We calculated the formation energy, density and mean nearest-neighbour distance of 13 crystals that contain selenium with PET-OMat-S, running the calculations in UPET 0.3.1. The table gathers the results. Note the difference in origin: the mean atomic mass follows from the formula, not from the calculations.

```
crystal             mean atomic mass (u)  formation energy (eV/atom)  density (g/cm³)  mean nearest-neighbour distance (Å)
TlAgSe (Pnma)                     130.41                      -0.254            8.550                                2.888
Sn3Pb5Se8 (P2/m)                  126.49                      -0.516            7.191                                3.050
Hg4SeS3 (Pm)                      122.19                      -0.137            7.262                                2.609
Zn3Pb5SeS7 (P3m1)                  95.97                      -0.497            5.460                                2.590
NaLiBi2Se4 (P4mm)                  95.47                      -0.652            5.855                                2.741
NaAg3Sb4Se7S (R3m)                 88.66                      -0.278            6.044                                2.855
Ca3CrReSe7 (I4mm)                  75.94                      -0.805            4.949                                2.613
ZnCd2SeS2 (Imm2)                   72.22                      -0.679            4.758                                2.454
KMnSe2 (R3m)                       62.99                      -0.735            4.220                                2.792
Zn4CdSe2S3 (Cm)                    62.81                      -0.734            4.611                                2.404
Al6Se7 (P2_1/m)                    54.98                      -0.625            4.206                                2.549
BeSe (wurtzite)                    43.99                      -0.804            4.201                                2.241
Li2SeS (P6_3mc)                    31.23                      -0.914            2.893                                2.481
```

There is a tendency here, though not a strict law. A larger mean nearest-neighbour distance generally goes with a higher mean atomic mass. Not every pair follows this rule. KMnSe2 has a larger mean nearest-neighbour distance than Zn3Pb5SeS7 (2.792 Å against 2.590 Å), yet its mean atomic mass is lower: 62.99 u against 95.97 u. Hg4SeS3 and Ca3CrReSe7 have nearly the same mean nearest-neighbour distance, 2.609 Å and 2.613 Å, but clearly different mean atomic mass: 122.19 u against 75.94 u.